Each of the 10 crystals of space group Pmm2 in the table was calculated with PBE in VASP, and the table gives the resulting lattice parameter b, lattice parameter c and product of resistivity and mean free path.

| crystal | b (Å) | c (Å) | resistivity × mean free path (×10⁻¹⁶ Ω m²) |
|---|---|---|---|
| PtIrW2 | 4.4921 | 4.91 | 10.634 |
| GaSbAsN | 4.3595 | 5.17 | 27.284 |
| Co2NiIr | 4.1381 | 4.44 | 7.401 |
| GaInAsN | 3.9093 | 5.58 | 30.328 |
| CoNiPt2 | 3.7447 | 5.36 | 7.209 |
| AlGaAsN | 3.6771 | 5.12 | 32.511 |
| NiCu2Ru | 3.6738 | 5.24 | 9.012 |
| NiCu2Pt | 3.6528 | 5.24 | 8.365 |
| Fe2CoNi | 3.5871 | 5.08 | 7.881 |
| TaWN2 | 2.9158 | 5.05 | 9.904 |

The product of resistivity and mean free path and the lattice parameter b vary largely independently of one another across the table. Among these crystals, AlGaAsN has the largest product of resistivity and mean free path, 32.511 ×10⁻¹⁶ Ω m², and CoNiPt2 has the smallest, 7.209 ×10⁻¹⁶ Ω m².